The table lists energy above the bulk and mean nearest-neighbour distance for 13 sheets that contain tin, calculated with PET-MAD-S 1.6+D3(BJ) in UPET 0.3.1.

```
crystal             form  energy above the bulk (J/m²)  mean nearest-neighbour distance (Å)
SnF4        single layer                          0.49                                1.946
GeSnSe2S2       4 layers                          0.38                                2.518
GeSnSe3S        2 layers                          0.35                                2.544
GeSnS4          3 layers                          0.34                                2.454
TiSn2S6     single layer                          0.34                                2.501
Sn4Te3SeS4      2 layers                          0.33                                2.698
SnO             2 layers                          0.33                                2.112
GeSn3Se8        2 layers                          0.33                                2.643
ZrSnS4      single layer                          0.32                                2.568
ZrSnSe3S    single layer                          0.31                                2.645
HfSnS4      single layer                          0.31                                2.555
Sn3Se2S4        2 layers                          0.31                                2.591
Sn3Se5S     single layer                          0.30                                2.655
```

The mean nearest-neighbour distance ranges from 1.946 Å for SnF4 to 2.698 Å for Sn4Te3SeS4. In most pairs of crystals, the one with the larger mean nearest-neighbour distance has the lower energy above the bulk.

A departure from this pattern is seen for GeSnSe3S and SnO. Their mean nearest-neighbour distances are 2.544 Å and 2.112 Å, so GeSnSe3S has the larger mean nearest-neighbour distance, but the energies above the bulk are 0.35 J/m² and 0.33 J/m², so the energy above the bulk of GeSnSe3S is higher. The same kind of deviation appears for Sn4Te3SeS4 and HfSnS4. With 2.698 Å, Sn4Te3SeS4 has the larger mean nearest-neighbour distance of the two (against 2.555 Å for HfSnS4), and yet its energy above the bulk of 0.33 J/m² is higher than the value of 0.31 J/m² for HfSnS4.